## Computed defect formation energy, outward shift of the neighbours and maximum shift of a host atom across zinc vacancies

The table lists defect formation energy, outward shift of the neighbours and maximum shift of a host atom for 13 zinc vacancies. All values were calculated with PET-OMat-S+D3(BJ) in UPET.

| crystal | crystal structure | defect | defect formation energy (eV) | mean outward shift of neighbours (Å) | max. shift of a host atom (Å) |
|---|---|---|---|---|---|
| Zn5CdS6 | P3m1 | Zn vacancy (site 1 of 5), cell of 35 atoms | 3.94 | -0.076 | 0.148 |
| MgZnSe2 | P3m1 | Zn vacancy, cell of 35 atoms | 3.36 | -0.154 | 0.396 |
| ZnTe | P6_3mc | Zn vacancy (site 2 of 2), cell of 31 atoms | 1.17 | -0.176 | 0.295 |
| Mg3Zn2CdO6 | P3m1 | Zn vacancy (site 2 of 2), cell of 35 atoms | 5.25 | 0.350 | 0.437 |
| Mg2Zn3CdO6 | R3 | Zn vacancy, cell of 23 atoms | 5.70 | 0.269 | 0.342 |
| MgZn4Cd3O8 | Cm | Zn vacancy (site 3 of 3), cell of 31 atoms | 5.67 | 0.156 | 0.438 |
| ZnSiN2 | P3m1 | Zn vacancy, cell of 35 atoms | 3.55 | 0.001 | 0.097 |
| Mg3Zn2O5 | R-3m | Zn vacancy, cell of 39 atoms | 4.99 | 0.077 | 0.088 |
| ZnS | I-4m2 | Zn vacancy, −1.5% biaxial strain in the (001) plane, cell of 31 atoms | 4.20 | -0.110 | 0.110 |
| MgZnCl4 | P2/m | Zn vacancy, cell of 23 atoms | 5.31 | 0.064 | 0.248 |
| MgZn3O4 | P-43m | Zn vacancy, cell of 31 atoms | 5.76 | 0.192 | 0.193 |
| ZnAl2O4 | spinel | Zn vacancy, cell of 27 atoms | 6.48 | 0.085 | 0.092 |
| Zn3CdS4 | P3m1 | Zn vacancy (site 1 of 3), cell of 31 atoms | 3.81 | -0.079 | 0.234 |

In this table, outward shift of the neighbours and maximum shift of a host atom show no clear relation. Of all the crystals here, the Zn vacancy in MgZn4Cd3O8 has the largest maximum shift of a host atom. Its value is 0.438 Å. The smallest maximum shift of a host atom is that of the Zn vacancy in Mg3Zn2O5, 0.088 Å. Of the crystals listed, 7 contain magnesium. On average their maximum shift of a host atom is 0.306 Å, against 0.163 Å for the rest. Two points about the defects. They are neutral, and their energies assume atoms are exchanged with the pure elements.